### Point defects in crystals that contain tantalum compared by outward shift of the neighbours and maximum shift of a host atom

Values for outward shift of the neighbours and maximum shift of a host atom of 15 point defects in crystals that contain tantalum come from PBE calculations run in the unnamed code.

```json
[
  {"crystal": "YTaO4", "crystal structure": "P2_1", "defect": "Y vacancy, cell of 23 atoms", "mean outward shift of neighbours (Å)": 0.2, "max. shift of a host atom (Å)": 0.932},
  {"crystal": "Na2TaNbO6", "crystal structure": "R3", "defect": "O vacancy (site 2 of 2), cell of 39 atoms", "mean outward shift of neighbours (Å)": 0.1, "max. shift of a host atom (Å)": 0.390},
  {"crystal": "TiTaNb3Ru5", "crystal structure": "Pm", "defect": "Ru vacancy (site 4 of 5), cell of 29 atoms", "mean outward shift of neighbours (Å)": 0.0, "max. shift of a host atom (Å)": 0.366},
  {"crystal": "TaSi5C6", "crystal structure": "P3m1", "defect": "Si-on-Ta antisite, cell of 48 atoms", "mean outward shift of neighbours (Å)": -0.2, "max. shift of a host atom (Å)": 0.215},
  {"crystal": "Ta4Co2N", "crystal structure": "Fd-3m", "defect": "Co vacancy, cell of 27 atoms", "mean outward shift of neighbours (Å)": 0.0, "max. shift of a host atom (Å)": 0.197},
  {"crystal": "ZrTaIr2Si2", "crystal structure": "Pmn2_1", "defect": "Ir vacancy (site 2 of 2), cell of 23 atoms", "mean outward shift of neighbours (Å)": -0.1, "max. shift of a host atom (Å)": 0.165},
  {"crystal": "K2TaNbO6", "crystal structure": "P4/mmm", "defect": "K vacancy, cell of 39 atoms", "mean outward shift of neighbours (Å)": 0.0, "max. shift of a host atom (Å)": 0.142},
  {"crystal": "Ta2SiGe", "crystal structure": "Imm2", "defect": "Ge vacancy, cell of 31 atoms", "mean outward shift of neighbours (Å)": -0.1, "max. shift of a host atom (Å)": 0.101},
  {"crystal": "TaNbC", "crystal structure": "C2/m", "defect": "Nb vacancy, +1.5% biaxial strain in the (11-20) plane, cell of 23 atoms", "mean outward shift of neighbours (Å)": 0.1, "max. shift of a host atom (Å)": 0.098},
  {"crystal": "HfTaNb2C3", "crystal structure": "R3m", "defect": "C vacancy (next to 3 Hf and 3 Ta), cell of 27 atoms", "mean outward shift of neighbours (Å)": 0.1, "max. shift of a host atom (Å)": 0.083},
  {"crystal": "TiTaMo4", "crystal structure": "Amm2", "defect": "Mo vacancy (next to 4 Mo, 2 Ta and 2 Ti), cell of 35 atoms", "mean outward shift of neighbours (Å)": 0.0, "max. shift of a host atom (Å)": 0.080},
  {"crystal": "Ba2TiTaO6", "crystal structure": "P4/mmm", "defect": "O vacancy (next to 1 Ta and 1 Ti), cell of 29 atoms", "mean outward shift of neighbours (Å)": 0.0, "max. shift of a host atom (Å)": 0.044},
  {"crystal": "TaW2", "crystal structure": "Fmmm", "defect": "W-on-Ta antisite, −1.2% biaxial strain in the (001) plane, cell of 36 atoms", "mean outward shift of neighbours (Å)": 0.0, "max. shift of a host atom (Å)": 0.022},
  {"crystal": "Ta2Nb3N5", "crystal structure": "P-6m2", "defect": "N vacancy (site 3 of 3), cell of 39 atoms", "mean outward shift of neighbours (Å)": 0.0, "max. shift of a host atom (Å)": 0.022},
  {"crystal": "Ta3NbN4", "crystal structure": "Cmm2", "defect": "Nb-on-Ta antisite (site 1 of 2), cell of 32 atoms", "mean outward shift of neighbours (Å)": 0.0, "max. shift of a host atom (Å)": 0.013}
]
```

The largest maximum shift of a host atom belongs to the Y vacancy in YTaO4 (0.932 Å) and the smallest to the Nb-on-Ta antisite in Ta3NbN4 (0.013 Å). Sorting by the maximum shift of a host atom does not sort the outward shift of the neighbours in any clear way. Mean maximum shift of a host atom: 0.377 Å for the 4 crystals that contain oxygen, 0.124 Å for the others.